Data: minimum direct gap and mean nearest-neighbour distance of films that contain aluminium

The table lists minimum direct gap and mean nearest-neighbour distance for 15 films that contain aluminium, calculated with PBEsol in VASP.

| crystal | crystal structure | film | minimum direct gap (eV) | mean nearest-neighbour distance (Å) |
|---|---|---|---|---|
| Al2In3P5(11-20) | R3m | 6.1 Å | 0.7 | 2.432 |
| AlBPN(010) | Cm | 7.7 Å | 0.5 | 1.737 |
| AlN(110) | rock salt | 7.2 Å | 0.8 | 1.956 |
| Al4InP5(11-20) | R3m | 3.9 Å | 2.2 | 2.317 |
| LaAlO3(11-20) | R-3c | 8.0 Å | 3.9 | 1.959 |
| Al2GaSb3(100) | Imm2 | 4.4 Å | 1.4 | 2.615 |
| Al5As3P2(11-20) | R3m | 7.9 Å | 1.3 | 2.388 |
| Al2O3(0001) | R-3c | 4.3 Å | 3.4 | 1.743 |
| Al5AsP2N2(11-20) | R3m | 5.4 Å | 0.5 | 2.104 |
| AlCoO3(0001) | R-3 | 8.6 Å | 1.2 | 1.825 |
| AlIn2AsP2(010) | Cm | 6.2 Å | 0.9 | 2.434 |
| GaAlSb2(010) | Pmc2_1 | 22.5 Å | 0.6 | 2.644 |
| Al4GaSb4P(11-20) | R3m | 8.5 Å | 1.1 | 2.562 |
| LiAlO2(11-20) | R-3m | 4.2 Å | 2.5 | 1.855 |
| ScAlN2(101) | I4_1/amd | 7.7 Å | 1.6 | 1.971 |

In this table, mean nearest-neighbour distance does not follow minimum direct gap in any clear way. Mean minimum direct gap: 2.8 eV for the 4 crystals that contain oxygen, 1.1 eV for the rest.